**Calculated minimum direct gaps of crystals that contain germanium**

For 18 crystals that contain germanium, the minimum direct gaps were calculated with G0W0@PBE using VASP 6.6.1. The results are collected in the following table. The geometries were taken from an earlier relaxation carried out with PBEsol. Unlike the other columns, the mean atomic mass is derived from the formula alone and was not calculated.

\begin{tabular}{lrr}
\hline
crystal & mean atomic mass (u) & minimum direct gap (eV) \\
\hline
CsGeBr3 (cubic perovskite) & 89.1 & 0.93 \\
GeSe2 (I-42d) & 76.9 & 2.68 \\
Hf3GeO8 (P-4m2) & 61.3 & 2.45 \\
Hf2GeO6 (P-3m1) & 58.4 & 3.54 \\
CaMgGe (half-Heusler) & 45.7 & 1.69 \\
SiGeSn2O8 (Cmmm) & 38.8 & 3.21 \\
HfSi2GeO8 (Pm) & 36.3 & 4.02 \\
Si5Ge (I-4m2) & 35.5 & 1.10 \\
SiGe2SnO8 (C2) & 35.0 & 5.46 \\
Mg2GeSnO6 (R3) & 33.6 & 5.50 \\
Si9Ge (Imm2) & 32.5 & 1.22 \\
Si11Ge (Pmm2) & 31.8 & 1.12 \\
Si2GeSnO8 (Cmm2) & 31.3 & 4.70 \\
GeSiC2 (P6\_3mc) & 31.2 & 4.50 \\
SiGe3O8 (C2/m) & 31.2 & 4.59 \\
SiGeO4 (P2\_12\_12) & 27.5 & 5.74 \\
Si3GeO8 (Immm) & 23.7 & 6.59 \\
LiGeBO4 (I-4) & 22.1 & 7.79 \\
\hline
\end{tabular}

A larger minimum direct gap mostly goes together with a lower mean atomic mass in this table. The tendency does not hold for Hf2GeO6 and Si11Ge: with 3.54 eV the minimum direct gap of Hf2GeO6 is larger than the 1.12 eV of Si11Ge, while the mean atomic mass of Hf2GeO6, 58.4 u, is higher than that of Si11Ge, 31.8 u. The 11 crystals that contain oxygen have a mean minimum direct gap of 4.87 eV, compared with 1.89 eV for the remaining ones.